We calculated band gaps for 6 crystals of space group Cm that contain selenium. The method was PBEsol, and the program was FLEUR MaX-R8.1. The geometries used here were relaxed with PBE first. No calculation was needed for the mean atomic mass. The formula gives it.

<table>
<tr><th>crystal</th><th>band gap (eV)</th><th>mean atomic mass (u)</th></tr>
<tr><td>Cd2Hg2Te3Se</td><td>0.000</td><td>136.0</td></tr>
<tr><td>Bi2SeC</td><td>0.000</td><td>127.2</td></tr>
<tr><td>CdHg3Te2SeS</td><td>0.000</td><td>135.1</td></tr>
<tr><td>SnPb4Te2Se3</td><td>0.338</td><td>144.0</td></tr>
<tr><td>Hg2Pb2Te3Se</td><td>0.541</td><td>159.7</td></tr>
<tr><td>CdPb4Te2Se3</td><td>0.575</td><td>143.3</td></tr>
</table>

The mean atomic mass hardly separates SnPb4Te2Se3 (144.0 u) from CdPb4Te2Se3 (143.3 u). The band gap does, at 0.338 eV and 0.575 eV. As a tendency, a higher mean atomic mass goes with a larger band gap. The tendency does not hold for SnPb4Te2Se3 and CdPb4Te2Se3. SnPb4Te2Se3 has a higher mean atomic mass (144.0 u vs. 143.3 u). Its band gap is nonetheless smaller (0.338 eV vs. 0.575 eV).